We compute the work function and density of states near the Fermi level of 7 films that contain scandium with LDA, using VASP, and collect the results in the table below. Before computing these values, we optimize the structures with PBEsol.

| crystal | crystal structure | film | work function (eV) | DOS within 0.2 eV of the Fermi level (states/eV per atom) |
|---|---|---|---|---|
| Sc4Ta6C5(11-20) | – | 8 Å, Sc at the surface | 3.1 | 0.9 |
| ScN(110) | rock salt | 4.7 Å | 3.7 | 0.3 |
| ScTaC2(11-20) | R-3m | 6.3 Å | 3.8 | 0.2 |
| ScAg(110) | CsCl type | 14.4 Å | 3.8 | 1.0 |
| Y2Sc3As5(001) | – | 14 Å, Y at the surface | 4.2 | 0.1 |
| ScIrSi3(100) | I4mm | 8.1 Å | 4.7 | 0.4 |
| ScCo2Si2(100) | I4/mmm | 5.6 Å | 4.7 | 0.8 |

No systematic connection between work function and density of states near the Fermi level appears in these data. ScAg(110) has the highest density of states near the Fermi level in the table (1.0 states/eV per atom), and Y2Sc3As5(001) has the lowest density of states near the Fermi level (0.1 states/eV per atom).